Below are 14 films that contain calcium. The columns give their electron affinity, ionisation energy and minimum direct gap. These values come from PBE calculations in VASP 6.6.1. Before these calculations, the structures had been relaxed with PBEsol.

| crystal | crystal structure | film | electron affinity (eV) | ionisation energy (eV) | minimum direct gap (eV) |
|---|---|---|---|---|---|
| CaHF(110) | half-Heusler | 11.5 Å | 0.959 | 4.86 | 4.23 |
| SrCaF4(110) | – | 8 Å, Ca at the surface | 1.230 | 6.85 | 5.62 |
| CaF2(010) | Pnma | 7.1 Å | 1.269 | 7.86 | 6.61 |
| SrCaO4(100) | I422 | 12.1 Å | 1.351 | 3.72 | 2.40 |
| Ca2IN(11-20) | R-3m | 7.5 Å | 2.090 | 3.43 | 1.37 |
| CaScTlN2(11-20) | R3m | 6.8 Å | 2.329 | 3.68 | 1.36 |
| CaTe(110) | – | 9 Å, Ca at the surface | 2.831 | 4.41 | 1.78 |
| CaCdAsBr(11-20) | P-6m2 | 9.6 Å | 2.986 | 4.49 | 1.55 |
| CaC2(010) | C2/c | 6.1 Å | 3.128 | 4.87 | 1.74 |
| SrCaAl4Si4(11-20) | – | 8 Å, Sr at the surface | 3.155 | 3.42 | 0.59 |
| CaAl2Si2(11-20) | – | 8 Å, Ca at the surface | 3.491 | 3.88 | 0.82 |
| CaCd2As2(11-20) | P-3m1 | 8.7 Å | 3.727 | 4.20 | 0.47 |
| CaMgTe2(110) | – | 9 Å, Mg at the surface | 4.147 | 5.07 | 0.93 |
| CaHgF4(100) | Cmmm | 10.9 Å | 5.992 | 7.78 | 1.96 |

- Crystals with a larger minimum direct gap mostly have a smaller electron affinity. This is a tendency, not a strict rule.
- Compare CaHgF4(100) with CaScTlN2(11-20). The minimum direct gap is larger for CaHgF4(100), at 1.96 eV against 1.36 eV. The electron affinity of CaHgF4(100), 5.992 eV, is nevertheless larger than that of CaScTlN2(11-20), 2.329 eV.
- Among the crystals here, 4 contain fluorine. For these, the minimum direct gap averages 4.61 eV. For all others it averages 1.30 eV.